**Table: density and volume per atom of crystals of space group I4/m**

Calculations with PBE in VASP gave the density and volume per atom listed here. The table holds 12 crystals of space group I4/m. Note on the mass column: it is taken from the formula, not from the calculations. The volumes here come from PBE. They are usually slightly too large, so the densities are slightly too low.

```
crystal  density (g/cm³)  volume per atom (Å³)  mean atomic mass (u)
La2NbO5             5.94                 15.76                 56.34
Cd2Se5              5.25                 28.02                 88.52
Tb2GeO              8.14                 20.74                101.62
ScAs4               5.68                 20.16                 68.93
Al4Ni               3.77                 14.68                 33.32
MgZn4O              5.57                 15.01                 50.30
Sb5S2               6.04                 26.45                 96.13
Hf4C               13.18                 18.29                145.19
SiSn4               6.37                 26.24                100.58
FeCo4               8.76                 11.05                 58.32
Rb4O                2.69                 44.22                 71.57
HfS4                6.08                 16.74                 61.35
```

As a rule, a higher mean atomic mass comes with a larger volume per atom. The rule is not strict. The tendency does not hold for Hf4C and Rb4O. The mean atomic mass is 145.19 u for Hf4C and 71.57 u for Rb4O. The volume per atom is 18.29 Å³ for Hf4C and 44.22 Å³ for Rb4O, so smaller for Hf4C. Rb4O has the largest volume per atom, at 44.22 Å³. FeCo4 has the smallest, at 11.05 Å³.